Band gap, work function and surface energy of films that contain sulfur

Calculations with PBEsol in VASP 6.6.1 give the band gap, work function and surface energy of 12 films that contain sulfur, collected in the table below.

\begin{tabular}{lrrrrr}
\hline
crystal & crystal structure & film & band gap (eV) & work function (eV) & surface energy (J/m²) \\
\hline
Hf2S(10-10) & P6\_3/mmc & 11.6 Å & 0.0 & 3.960 & 2.244 \\
Sn2SeS(11-20) & R-3m & 6.2 Å & 0.0 & 4.170 & 0.552 \\
ScS(110) & rock salt & 5.5 Å & 0.0 & 2.927 & 1.131 \\
CrCuS2(11-20) & R3m & 5.2 Å & 0.0 & 4.979 & 0.781 \\
NaCrS2(11-20) & R-3m & 5.3 Å & 0.0 & 3.809 & 0.838 \\
CuS2(001) & Pa-3 & 11.4 Å & 0.0 & 5.183 & 0.297 \\
PbS(11-20) & NiAs type & 6.1 Å & 0.0 & 4.367 & 0.559 \\
Ti2SeS(11-20) & P-6m2 & 8.2 Å & 0.0 & 3.788 & 1.310 \\
LuS(110) & rock salt & 7.5 Å & 0.0 & 3.177 & 1.201 \\
Ta2S5(010) & Pmmn & 21.9 Å & 0.0 & 5.391 & 0.579 \\
MoCS(010) & Cmc2\_1 & 15.1 Å & 0.0 & 4.869 & 1.079 \\
Mn2ZnS3(001) & Immm & 10.7 Å & 0.0 & 4.328 & 0.766 \\
\hline
\end{tabular}

Hf2S(10-10) tops the list for surface energy with 2.244 J/m², while CuS2(001) comes last with 0.297 J/m². As a rule, the surface energy falls as the work function rises in this table. The tendency has exceptions, among them CrCuS2(11-20) and Sn2SeS(11-20). Although the work function of CrCuS2(11-20) is larger, at 4.979 eV against 4.170 eV, its surface energy is higher: 0.781 J/m² against 0.552 J/m².